Crystals of space group I-42m that contain sulfur: density, volume per atom and band gap

The rows hold 9 crystals of space group I-42m that contain sulfur. Their density, volume per atom and band gap are calculated values, obtained with PBE in the unnamed code.

```
crystal    density (g/cm³)  volume per atom (Å³)  band gap (eV)
Cu2HgSnS4              5.4                21.987            0.0
ZrHf2SnS8              5.4                21.019            0.9
HfNb3S8                5.1                19.196            0.0
ZnAg2SnS4              4.7                23.553            0.2
CdCu2SnS4              4.6                21.814            0.0
Cu2ZnSnS4              4.5                20.429            0.0
MnCu2SnS4              4.3                20.667            0.0
FeCu2GeS4              4.2                18.783            0.0
BaLi2GeS4              3.2                22.898            2.1
```

The crystals that contain tin, 6 of them, have a mean density of 4.8 g/cm³. For those that do not, it is 4.2 g/cm³. Density and volume per atom show no clear relation in this table. Density is the mean atomic mass divided by the volume per atom. With mass in u and volume in Å³, multiply by 1.6605 to get g/cm³.